Maximum gap near the Fermi level and maximum atomic spin moment for a set of point defects in crystals that contain sulfur

We report the maximum gap near the Fermi level and maximum atomic spin moment of 13 point defects in crystals that contain sulfur, calculated at the HSEsol level with VASP. Geometry relaxation had been carried out with PBEsol before these calculations.

| crystal | crystal structure | defect | max. gap near the Fermi level (eV) | max. spin moment of an atom (μB) |
|---|---|---|---|---|
| Y2Nb2SeSN4 | P-6m2 | 25% C | 0.4 | 0.314 |
| W2Se3S | – | 25% As, sheet | 1.5 | 0.155 |
| Sn2SeS3 | Imm2 | Fe-doped, cell of 24 atoms | 0.9 | 2.436 |
| KNiPS4 | P4_2/mnm | Ba-doped, cell of 28 atoms | 1.4 | 0.474 |
| Pt3Se5S | – | Sb-doped, sheet, cell of 36 atoms | 1.5 | 0.085 |
| LiAlS2 | P3m1 | Al vacancy, cell of 35 atoms | 1.6 | 0.349 |
| Rb2GeS3 | C2/m | 16.7% Br | 1.2 | 0.250 |
| MgZn2S3 | P3m1 | Zn vacancy (site 2 of 2), cell of 23 atoms | 2.7 | 0.328 |
| ZnCdSeS | R3m | Zn vacancy, cell of 27 atoms | 1.8 | 0.231 |
| Sb2S2IBr | – | 16.7% Se, sheet | 1.9 | 0.347 |
| Al6Te2Se3S | – | Sb-doped, sheet, cell of 36 atoms | 1.3 | 0.293 |
| NaCrS2 | R-3m | Cl-doped, −3% biaxial strain in the (0001) plane, cell of 28 atoms | 1.7 | 3.270 |
| FePS3 | – | P vacancy, sheet, cell of 29 atoms | 1.1 | 0.583 |

We see no systematic dependence of maximum atomic spin moment on maximum gap near the Fermi level here. Maximum gaps near the Fermi level range from 0.4 eV for Y2Nb2SeSN4 with 25% C to 2.7 eV for the Zn vacancy in MgZn2S3.